The following table contains the minimum optical phonon frequency, volume per atom and formation energy of 9 crystals that contain niobium. These values were obtained by calculation with PET-MAD-S 1.6, run in UPET. Unlike the other columns, the mean atomic mass was taken from the formula rather than calculated.

```
crystal      structure  mean atomic mass (u)  min. optical phonon at Γ (cm⁻¹)  volume per atom (Å³)  formation energy (eV/atom)
TaNbW2            Pmmm                 160.4                           126.63                16.894                     -0.0547
Nb2WMo            Cmmm                 116.4                            84.33                16.867                     -0.0406
NbWC               R3m                  96.3                           142.60                13.178                     -0.2958
TaNbP2           P-6m2                  84.0                           173.31                15.842                     -1.0683
Ta2NbN3          P-6m2                  82.8                           119.63                10.781                     -1.3584
TaNbSi2          P-6m2                  82.5                            62.92                20.795                      0.1103
HfNb3Si2Ge2         Pm                  82.3                           109.94                16.273                     -0.5716
TaNbMo2Si4        Pmmm                  72.3                          -118.71                15.010                     -0.1017
NbW2MoSi8         P2/m                  65.1                           136.55                13.582                     -0.3879
```

The table showed a tendency for the formation energy to be higher in crystals where the volume per atom was larger. Compared with NbWC, TaNbP2 had a larger volume per atom, 15.842 Å³ against 13.178 Å³, and yet a lower formation energy, -1.0683 eV/atom against -0.2958 eV/atom, contrary to the tendency. Another such case was found for HfNb3Si2Ge2 and TaNbMo2Si4. Of the two, HfNb3Si2Ge2 had the larger volume per atom, at 16.273 Å³ compared with 15.010 Å³ for TaNbMo2Si4, but its formation energy was lower, at -0.5716 eV/atom against -0.1017 eV/atom. No crystal in the table exceeded TaNbSi2 in volume per atom (20.795 Å³), and none fell below Ta2NbN3 (10.781 Å³). In the table of phonon frequencies, a negative value stood for an imaginary frequency, which meant that the structure was not stable in this form. Not all of these crystals were necessarily accessible in practice. The calculations did not address this, and some structures were purely hypothetical.